### Films with (100) faces that contain copper: work function and surface energy

Below are PBE values of work function and surface energy for 9 films with (100) faces that contain copper, obtained with GPAW.

```
crystal,crystal structure,film,work function (eV),surface energy (J/m²)
AlCu5(100),C2/m,12.7 Å,4.89,1.337
CoCu(100),C2/m,16.5 Å,4.84,1.527
Ni2Cu5(100),C2/m,7.9 Å,4.59,1.859
ZrCuSiAs(100),P4/nmm,5.5 Å,4.56,1.672
Cu2AuSn(100),Ama2,6.7 Å,4.51,0.790
Al4CuIr(100),I422,9.1 Å,4.22,1.439
Al6Cu(100),C2/m,8.9 Å,4.17,0.998
LiIn4Cu(100),I422,6.7 Å,3.96,0.456
TiAl4Cu(100),P4/nmm,8.0 Å,3.68,0.578
```

A higher surface energy tends to go with a larger work function. An exception is ZrCuSiAs(100): its surface energy is higher than that of AlCu5(100) (1.672 J/m² against 1.337 J/m²), yet its work function is smaller (4.56 eV against 4.89 eV). Extremes of surface energy: Ni2Cu5(100) at 1.859 J/m² and LiIn4Cu(100) at 0.456 J/m².